**Density of states near the Fermi level, surface energy and maximum atomic spin moment across films with (001) faces**

We calculate the density of states near the Fermi level, surface energy and maximum atomic spin moment of 8 films with (001) faces with PBEsol, running VASP 6.6.1, and collect the results in this table.

```
crystal,crystal structure,film,DOS within 0.2 eV of the Fermi level (states/eV per atom),surface energy (J/m²),max. spin moment of an atom (μB)
Mn2Fe3(001),C2/m,4.4 Å,1.29,3.086,3.319
Co(001),fcc,10.4 Å,1.14,2.944,1.815
FeCo3(001),P2/m,8.1 Å,1.09,2.547,2.650
Co3Cu2(001),C2/m,7.9 Å,1.06,2.365,1.662
Fe2CoPt(001),Cmcm,6.1 Å,0.92,2.192,3.048
CrSb2(001),Pnnm,6.3 Å,0.58,0.972,3.413
Mn2ZnS3(001),Immm,16.0 Å,0.44,0.755,4.092
GaMo4Se8(001),F-43m,5.1 Å,0.33,0.482,0.169
```

The density of states near the Fermi level ranges from 0.33 states/eV per atom for GaMo4Se8(001) to 1.29 states/eV per atom for Mn2Fe3(001). Sorting the crystals by density of states near the Fermi level gives exactly the same order as sorting them by surface energy, without exception. The mean density of states near the Fermi level is 1.05 states/eV per atom among the 4 crystals that contain cobalt and 0.66 states/eV per atom among the others.